### Mean nearest-neighbour distance, electron affinity, minimum direct gap and surface energy of films with (001) faces that contain selenium

The following table holds calculated values. It gives the mean nearest-neighbour distance, electron affinity, minimum direct gap and surface energy for 7 films with (001) faces that contain selenium. The calculations used r2SCAN in VASP.

```
crystal      crystal structure    film  mean nearest-neighbour distance (Å)  electron affinity (eV)  minimum direct gap (eV)  surface energy (J/m²)
RbBSe3(001)             P2_1/c  11.9 Å                                2.322                   3.037                     1.89                   0.31
RuSe2(001)                Pa-3   9.0 Å                                2.407                   4.240                     0.84                   1.05
PtSnSe(001)              P2_13   9.5 Å                                2.503                   4.648                     0.68                   0.88
MgSe(001)            rock salt  10.9 Å                                2.671                   2.966                     3.02                   0.39
SnSe(001)            rock salt   6.0 Å                                2.686                   3.202                     1.21                   0.08
PbSe(001)            rock salt   6.2 Å                                2.796                   2.912                     1.69                   0.17
Cs2Se(001)                Pnma  10.7 Å                                3.508                   0.781                     2.08                   0.19
```

Crystals with a larger electron affinity mostly have a smaller minimum direct gap. RbBSe3(001) and PbSe(001) form an exception. RbBSe3(001) has the larger electron affinity of the two, with 3.037 eV against 2.912 eV. Its minimum direct gap, however, is larger, with 1.89 eV against 1.69 eV. Compare MgSe(001) with PbSe(001). Their electron affinity is close, at 2.966 eV and 2.912 eV. Their minimum direct gap is clearly different, at 3.02 eV and 1.69 eV. The largest minimum direct gap belongs to MgSe(001). The smallest minimum direct gap belongs to PtSnSe(001).